# Calculated density of states near the Fermi level, substitution energy, distance to the site's neighbours and change in volume per atom of point defects in crystals that contain tin

The table lists the density of states near the Fermi level, substitution energy, distance to the site's neighbours and change in volume per atom of 8 point defects in crystals that contain tin, calculated with r2SCAN+rVV10 in the unnamed plane-wave code.

```
crystal	crystal structure	defect	DOS within 0.4 eV of the Fermi level (states/eV per atom)	substitution energy (eV)	mean distance to neighbours (Å)	change in volume (%)
CoSn2	I4/mcm	Sb-doped, cell of 24 atoms	0.5	0.215	3.13	0.128
Sn3Te4	R-3m	As-doped, cell of 28 atoms	0.5	0.751	2.99	-0.792
SiSnTe	P4/nmm	Se-doped, cell of 24 atoms	0.4	-0.416	2.85	-1.179
AuSn	NiAs type	Fe-doped, cell of 32 atoms	0.3	0.767	2.74	-1.281
CdCu2SnTe2Se2	Fmm2	Ag-doped, cell of 32 atoms	0.1	0.152	2.68	1.467
CuSn	NiAs type	Ni-doped, cell of 32 atoms	0.3	-0.555	2.59	-0.706
Ge2SnSb2Te6	R3m	Cu-doped, cell of 33 atoms	0.2	0.083	2.55	-0.640
SnO	P4/nmm	Co-doped, cell of 32 atoms	0.0	1.314	1.99	-0.981
```

No crystal in the table exceeds Sb-doped CoSn2 in distance to the site's neighbours, at 3.13 Å, and none falls below Co-doped SnO, at 1.99 Å. Ordered by density of states near the Fermi level, the crystals fall roughly into the same order of distance to the site's neighbours. One departure from this trend concerns Ni-doped CuSn and Ag-doped CdCu2SnTe2Se2. Although the density of states near the Fermi level of Ni-doped CuSn is higher (0.3 states/eV per atom versus 0.1 states/eV per atom), its distance to the site's neighbours is smaller (2.59 Å versus 2.68 Å). Each defect is neutral, and its energy counts atoms as exchanged with the pure elements.